# Table of calculated volume per atom and Young's modulus: crystals that contain tantalum

Below are 12 crystals that contain tantalum, each with its volume per atom and Young's modulus as calculated with PET-OMAD-S in UPET.

\begin{tabular}{lrrr}
\hline
crystal & structure & volume per atom (Å³) & Young's modulus (GPa) \\
\hline
TaNb & P2\_1/m & 17.6 & 66 \\
TaWSi2C4 & P222\_1 & 11.8 & 107 \\
HfTaN2 & P-3m1 & 11.2 & 388 \\
TaMoC2 & Pmm2 & 10.7 & 424 \\
TiTa2MoC2 & P3m1 & 13.0 & 231 \\
Ta2Mo & CdI2 type & 16.8 & 165 \\
TaVN2 & P3m1 & 11.5 & 149 \\
Ta3NbV2N6 & P3 & 10.6 & 423 \\
TaMo2B6 & P6/mmm & 8.8 & 423 \\
TaW3Si8 & P2/m & 13.6 & 374 \\
TaVSi2Ge2 & Cm & 14.3 & 263 \\
TaAsP & P2/c & 16.6 & 227 \\
\hline
\end{tabular}

TaMoC2 has the highest Young's modulus in the table, at 424 GPa, and TaNb the lowest, at 66 GPa. A higher Young's modulus tends to go with a smaller volume per atom in this table. Counter to this tendency, the volume per atom of TaVSi2Ge2 (14.3 Å³) is larger than that of TaVN2 (11.5 Å³), even though the Young's modulus of TaVSi2Ge2 is higher (263 GPa vs 149 GPa). TiTa2MoC2 and TaAsP have nearly the same Young's modulus (231 GPa and 227 GPa) but clearly different values of the volume per atom (13.0 Å³ and 16.6 Å³).